Formation energy, band gap on the k-point mesh and maximum atomic spin moment for crystals of space group Pnma

For this exercise, 9 crystals of space group Pnma were calculated with PBE+U in VASP, and the table gives their formation energy, band gap on the k-point mesh and maximum atomic spin moment. Gaps under 0.1 eV are given as zero. The mean atomic mass in the table is simply derived from the formula of each crystal.

| crystal | mean atomic mass (u) | formation energy (eV/atom) | gap on the k-point mesh (eV) | max. spin moment of an atom (μB) |
|---|---|---|---|---|
| EuGaPt | 138.92 | -0.85 | 0.0 | 6.73 |
| BaGdGa | 121.43 | -0.29 | 0.0 | 7.02 |
| LuVO3 | 54.78 | -3.33 | 2.0 | 1.82 |
| RbCrAgO3 | 48.89 | -1.55 | 0.7 | 2.12 |
| CoTeO3 | 46.91 | -1.41 | 2.2 | 2.73 |
| SrVInO4 | 45.34 | -2.54 | 1.6 | 1.91 |
| NiAgPO4 | 37.36 | -1.80 | 1.8 | 1.83 |
| MnAsO4F | 30.41 | -1.78 | 0.0 | 3.21 |
| LiVBO4 | 18.96 | -2.61 | 2.6 | 1.09 |

On the whole, a higher formation energy goes with a larger maximum atomic spin moment in this table. Not every pair follows this. Although RbCrAgO3 has a higher formation energy than MnAsO4F (-1.55 eV/atom against -1.78 eV/atom), its maximum atomic spin moment is smaller (2.12 μB against 3.21 μB). Of the crystals in the table, BaGdGa has the largest maximum atomic spin moment, 7.02 μB, and LiVBO4 the smallest, 1.09 μB.